I've put the density, mean nearest-neighbour distance and band gap of 10 crystals that contain nitrogen into the table below. The figures come from r2SCAN calculations run in VASP.

| crystal | density (g/cm³) | mean nearest-neighbour distance (Å) | band gap (eV) |
|---|---|---|---|
| Hf5P2CN2 (Cm) | 11.55 | 2.28 | 0.0 |
| Y5GaN6 (P-6m2) | 5.08 | 2.25 | 1.4 |
| GaInN2 (R-3m) | 8.00 | 2.19 | 1.0 |
| NbWCN (Pmma) | 11.94 | 2.16 | 0.0 |
| TaNbCN (P-6) | 10.52 | 2.11 | 0.0 |
| LuHfNO2 (Pmma) | 9.94 | 2.07 | 1.5 |
| Ta2Nb2RuMoN6 (P-6) | 10.14 | 2.06 | 0.0 |
| Al2GaPN2 (Cm) | 3.77 | 1.98 | 0.5 |
| HfGeN2O (I4mm) | 6.47 | 1.89 | 0.4 |
| BeSiN2 (Pmn2_1) | 3.18 | 1.71 | 4.6 |

The mean band gap is 0.0 eV for the 3 crystals that contain niobium and 1.3 eV for all the others. On the whole, crystals with a larger band gap have a lower density, though not without exceptions. There are exceptions, such as LuHfNO2 compared with Al2GaPN2. The band gap is larger for LuHfNO2, at 1.5 eV rather than 0.5 eV, and yet the density is higher, at 9.94 g/cm³ rather than 3.77 g/cm³.